## Crystals of three elements, calculated mean nearest-neighbour distance, elastic constant C12 and shear modulus

For 7 crystals of three elements, we calculated the mean nearest-neighbour distance, elastic constant C12 and shear modulus with LDA, using CP2K 2026.2. The results are collected in the table below.

| crystal | structure | mean nearest-neighbour distance (Å) | C12 (GPa) | shear modulus (GPa) |
|---|---|---|---|---|
| Bi2Te2Se | R3m | 3.01 | 24 | 27 |
| ZnGeTe2 | R-3m | 2.85 | 42 | 29 |
| Cd3HgTe4 | P-43m | 2.79 | 39 | 15 |
| GaAlP2 | P3m1 | 2.34 | 58 | 51 |
| ScInN2 | R-3m | 2.25 | 123 | 116 |
| Ga2PN | P-4m2 | 2.09 | 54 | 71 |
| BPO4 | I-4 | 1.47 | -35 | 62 |

- Of all entries, Bi2Te2Se has the largest mean nearest-neighbour distance (3.01 Å), while BPO4 has the smallest (1.47 Å).
- As a rule, the mean nearest-neighbour distance tends to be smaller where the shear modulus is higher.
- Against the tendency, the mean nearest-neighbour distance of ScInN2 is larger than that of BPO4 (2.25 Å against 1.47 Å), even though ScInN2 has the higher shear modulus (116 GPa against 62 GPa).